### Density, longitudinal speed of sound and elastic constant C12 of crystals that contain iron

In this exercise we look at 11 crystals that contain iron. Their density, longitudinal speed of sound and elastic constant C12 were calculated with PET-OMat-S, using UPET, and are listed in the table.

| crystal | structure | density (g/cm³) | longitudinal speed of sound (km/s) | C12 (GPa) |
|---|---|---|---|---|
| Fe3Si | Fm-3m | 7.48 | 6.5 | 154.51 |
| MnFeCoNi9 | P4mm | 8.75 | 5.8 | 137.85 |
| Fe2Co3Ni3 | P-4m2 | 8.77 | 5.8 | 135.50 |
| FeCo2Pd | P4/mmm | 9.43 | 5.4 | 157.09 |
| HfFeCo3Ni3 | P4mm | 10.20 | 5.2 | 130.47 |
| CeFeCoP2 | I-4m2 | 7.05 | 5.1 | 80.20 |
| AlFeAu2O4 | R-3m | 9.63 | 5.0 | 65.99 |
| Fe2Co3Pt | P-3m1 | 11.02 | 5.0 | 139.47 |
| FeMo4S8 | F-43m | 4.93 | 5.0 | 75.82 |
| MnFe6PdPt2 | P4mm | 11.37 | 4.8 | 101.75 |
| K3Fe2Cl7 | I4/mmm | 2.54 | 3.8 | 12.17 |

On the whole, the elastic constant C12 is higher where the longitudinal speed of sound is higher. The tendency does not hold for HfFeCo3Ni3 and Fe2Co3Pt: HfFeCo3Ni3 has the higher longitudinal speed of sound, 5.2 km/s against 5.0 km/s, but a lower elastic constant C12, 130.47 GPa against 139.47 GPa. Compare AlFeAu2O4 and MnFe6PdPt2 as well. The longitudinal speed of sound of AlFeAu2O4 (5.0 km/s) is higher than that of MnFe6PdPt2 (4.8 km/s), while the elastic constant C12 of AlFeAu2O4 is lower, with 65.99 GPa against 101.75 GPa. Looking at the longitudinal speed of sound column, the highest value belongs to Fe3Si (6.5 km/s) and the lowest to K3Fe2Cl7 (3.8 km/s). Some of the crystals here exist only on paper, and calculations such as these do not reveal which of them can be made.